## Crystals of space group F-43m compared by density of states near the Fermi level, maximum atomic spin moment and degree of spin polarisation near the Fermi level

The table below lists the density of states near the Fermi level, maximum atomic spin moment and degree of spin polarisation near the Fermi level of 7 crystals of space group F-43m, as calculated with vdW-DF-cx in SIESTA. The calculations start from structures that had already been relaxed at the PBEsol level. No calculation enters the mean atomic mass, which is determined by the formula of each crystal. Such calculations leave open whether all of these crystals are accessible in practice. Some of them exist only as theoretical structures.

| crystal | DOS within 0.2 eV of the Fermi level (states/eV per atom) | mean atomic mass (u) | max. spin moment of an atom (μB) | degree of spin polarisation (%) |
|---|---|---|---|---|
| CoNiCuRu | 1.55 | 70.56 | 1.81 | 22 |
| Mn2CoGe | 0.83 | 60.36 | 2.52 | 96 |
| KLaNbRuO6 | 0.43 | 46.80 | 0.22 | 10 |
| KLaRuSnO6 | 0.42 | 49.38 | 1.26 | 86 |
| KLaHfRuO6 | 0.31 | 55.36 | 1.22 | 54 |
| KLaZrRuO6 | 0.31 | 46.63 | 1.21 | 50 |
| SrCaFeBiO6 | 0.26 | 48.85 | 2.42 | 82 |

Taken as a whole, the data suggest that a higher degree of spin polarisation near the Fermi level is usually accompanied by a larger maximum atomic spin moment. An exception is KLaHfRuO6 compared with CoNiCuRu: its degree of spin polarisation near the Fermi level is higher, 54 % against 22 %, yet its maximum atomic spin moment, 1.22 μB, is smaller than the 1.81 μB of CoNiCuRu. At the upper end of the maximum atomic spin moment values stands Mn2CoGe, with 2.52 μB. At the lower end stands KLaNbRuO6, with 0.22 μB. Averaged over the 4 crystals that contain potassium, the maximum atomic spin moment is 0.98 μB. For the others it is 2.25 μB.